Calculations with r2SCAN in VASP provide the band gap, density and volume per atom of the 7 crystals that contain selenium gathered in the table below. The mean atomic mass is listed alongside the calculated values, although it follows simply from the composition given by the formula.

```
crystal             band gap (eV)  density (g/cm³)  mean atomic mass (u)  volume per atom (Å³)
Pb3Te2Se (I4/mmm)           0.735             7.98                 159.3                 33.15
In4HgSb4Se (Cm)             0.000             5.94                 122.6                 34.29
ZnHg2Se3 (I-4m2)            0.000             7.16                 117.2                 27.18
Cd4Hg2TeSe5 (P3m1)          0.000             6.29                 114.4                 30.19
ScTaPb2Se6 (Fm-3m)          0.000             6.91                 111.4                 26.77
CdAg2SnSe4 (I-42m)          0.145             5.65                  95.3                 28.03
NaNbSe2 (P6_3/mmc)          0.705             5.58                  68.5                 20.36
```

Among these crystals the density is highest for Pb3Te2Se, at 7.98 g/cm³, and lowest for NaNbSe2, at 5.58 g/cm³. A tendency can be seen between the two properties, in that a higher density usually comes with a higher mean atomic mass. A departure from this tendency is seen for ScTaPb2Se6 and In4HgSb4Se. Of the two, ScTaPb2Se6 has the higher density, 6.91 g/cm³ compared with 5.94 g/cm³, whereas its mean atomic mass, 111.4 u, is lower than the 122.6 u of In4HgSb4Se. Density is the ratio of mean atomic mass to volume per atom, and in the comparison of In4HgSb4Se with ScTaPb2Se6 the denominator decides the matter. Each atom of In4HgSb4Se occupies 34.29 Å³, against 26.77 Å³ in ScTaPb2Se6, which more than offsets the greater mass of the atoms of In4HgSb4Se.